The maximum atomic spin moment, density of states near the Fermi level, mean nearest-neighbour distance and density given here for 9 crystals that contain arsenic are calculated values, obtained with PBE in VASP.

| crystal | structure | max. spin moment of an atom (μB) | DOS within 0.2 eV of the Fermi level (states/eV per atom) | mean nearest-neighbour distance (Å) | density (g/cm³) |
|---|---|---|---|---|---|
| SrCoNiAs2 | I-4m2 | 0.87 | 0.848 | 2.542 | 6.4 |
| LiNiAsO4 | I-4 | 1.57 | 0.749 | 1.807 | 3.7 |
| Fe3Ni3AsP2 | Pm | 1.87 | 0.685 | 2.272 | 7.7 |
| Na2Mn2SbAs | P4mm | 2.40 | 0.651 | 2.684 | 4.8 |
| AlFe6AsN2 | I-42m | 1.73 | 0.622 | 2.003 | 7.4 |
| MnRhBiAs | P3m1 | 3.69 | 0.576 | 2.610 | 9.2 |
| MnCdAsCl | R3m | 4.13 | 0.397 | 2.539 | 4.2 |
| LaCrAsO | P4/nmm | 2.30 | 0.337 | 2.417 | 6.3 |
| MnCuAs | P4/nmm | 3.41 | 0.290 | 2.462 | 7.4 |

Values of maximum atomic spin moment extend from 0.87 μB, calculated for SrCoNiAs2, up to 4.13 μB, calculated for MnCdAsCl. As a rule, crystals whose maximum atomic spin moment is larger have a lower density of states near the Fermi level. The tendency is not followed by MnRhBiAs and LaCrAsO. Although the maximum atomic spin moment of MnRhBiAs is larger (3.69 μB against 2.30 μB), its density of states near the Fermi level is higher than that of LaCrAsO (0.576 states/eV per atom against 0.337 states/eV per atom). Likewise, MnCdAsCl is found to have a larger maximum atomic spin moment than MnCuAs, 4.13 μB as opposed to 3.41 μB, while its density of states near the Fermi level is nevertheless higher, with 0.397 states/eV per atom for MnCdAsCl and 0.290 states/eV per atom for MnCuAs. Averaged over the 4 crystals that contain manganese, the maximum atomic spin moment is 3.41 μB, compared with 1.67 μB for the rest of the table.